# Calculated elastic constant C33 and shear modulus for crystals of three elements

All values in this table were calculated with PBEsol, using the unnamed code. It covers the elastic constant C33 and shear modulus of 15 crystals of three elements.

```
crystal   structure  C33 (GPa)  shear modulus (GPa)
RbClO3          R3m       11.6                    9
AlGaBi2       I-42d       62.1                   21
Cd2AsH       P4/mmm      100.2                   13
ThAl2Au2     P4/nmm      170.1                   51
MgCdO2         P3m1      185.2                   29
Cu2PtRh        P4mm      239.2                   83
Hf2Ni3S2       R-3m      288.4                   59
ZrAlC2         R-3m      312.5                   85
Co3Ni2Pt   I4_1/amd      342.2                  116
Ti3Al3C5   P6_3/mmc      359.0                  155
Sc2InN3       P-3m1      384.9                  125
TaAl2Ru3     P4/mmm      406.4                  124
ZrTi5O6       P-62m      425.2                  138
TaNbC         P-3m1      478.8                  116
TaMo3N4       P-6m2      799.8                  242
```

- In most cases, the crystals with the higher elastic constant C33 also showed the higher shear modulus.
- The trend did not hold for TaNbC compared with Ti3Al3C5. Although TaNbC had the higher elastic constant C33 (478.8 GPa versus 359.0 GPa), its shear modulus (116 GPa) was lower than that of Ti3Al3C5 (155 GPa).
- The shear modulus ranged from 9 GPa for RbClO3 to 242 GPa for TaMo3N4.
- The 3 crystals that contain tantalum had a mean shear modulus of 161 GPa, the others one of 74 GPa.